### Calculated mean nearest-neighbour distance, Debye temperature, maximum zone-centre phonon frequency without LO shift and minimum optical phonon frequency of crystals that contain rhodium

I've put the mean nearest-neighbour distance, Debye temperature, maximum zone-centre phonon frequency without LO shift and minimum optical phonon frequency of 18 crystals that contain rhodium into the table below. The figures come from MACE-MPA-0 calculations run in MACE.

```
crystal                mean nearest-neighbour distance (Å)  elastic Debye temperature (K)  max. phonon at Γ, no LO shift (cm⁻¹)  min. optical phonon at Γ (cm⁻¹)
ScRhSe (half-Heusler)                                 2.65                          279.4                                 178.4                            124.5
Rh2Ru (Immm)                                          2.68                          521.2                                 178.6                            132.0
NiRh2 (Immm)                                          2.62                          440.7                                 188.8                            130.6
AgAuRh2 (P2/m)                                        2.79                          285.7                                 196.0                             59.7
Rh3Pb2Te2 (R-3m)                                      2.73                          204.4                                 201.8                            -29.2
Co4Rh (Immm)                                          2.45                          485.7                                 217.4                            103.2
Ta3Co5Rh2Ru2 (Pmm2)                                   2.65                          432.6                                 225.6                             83.0
RhRu3 (P-6m2)                                         2.66                          547.5                                 228.3                            126.8
Fe5Rh4Ir (P4/m)                                       2.61                          323.1                                 240.4                             81.4
FeNi2Rh (P3m1)                                        2.55                          408.5                                 264.8                             89.6
Ti3Ta2CuRh4 (P4mm)                                    2.71                          317.6                                 267.9                             44.0
AlCuRh (P3m1)                                         2.52                          369.7                                 317.7                             90.5
TaAl2Rh (P4/mmm)                                      2.75                          344.5                                 322.9                             67.5
AlNiRh (P3m1)                                         2.47                          419.6                                 339.3                             97.2
Al2CoRh (Imm2)                                        2.50                          549.6                                 344.5                            134.3
Al4Rh3 (Cm)                                           2.50                          367.3                                 352.1                             79.5
Al4CuRh (C2/m)                                        2.63                          410.6                                 370.5                             71.6
NbRhIr2O8 (Imm2)                                      2.00                          397.5                                 709.1                             34.5
```

Broadly, the higher the Debye temperature, the higher the minimum optical phonon frequency, though the rule is not strict. Al4CuRh has a higher Debye temperature than ScRhSe (410.6 K against 279.4 K), but its minimum optical phonon frequency, 71.6 cm⁻¹, is lower than that of ScRhSe, 124.5 cm⁻¹. There's a further case with NbRhIr2O8 and Fe5Rh4Ir. Of the two, NbRhIr2O8 has the higher Debye temperature, 397.5 K compared with 323.1 K, but its minimum optical phonon frequency of 34.5 cm⁻¹ is lower than the 81.4 cm⁻¹ of Fe5Rh4Ir. If you take the 3 crystals that contain ruthenium, their mean Debye temperature comes to 500.4 K, against 373.6 K for the remainder. The Debye temperature ranges from 204.4 K for Rh3Pb2Te2 up to 549.6 K for Al2CoRh. In the table, a negative phonon frequency stands for an imaginary one, which means the structure isn't stable in this form.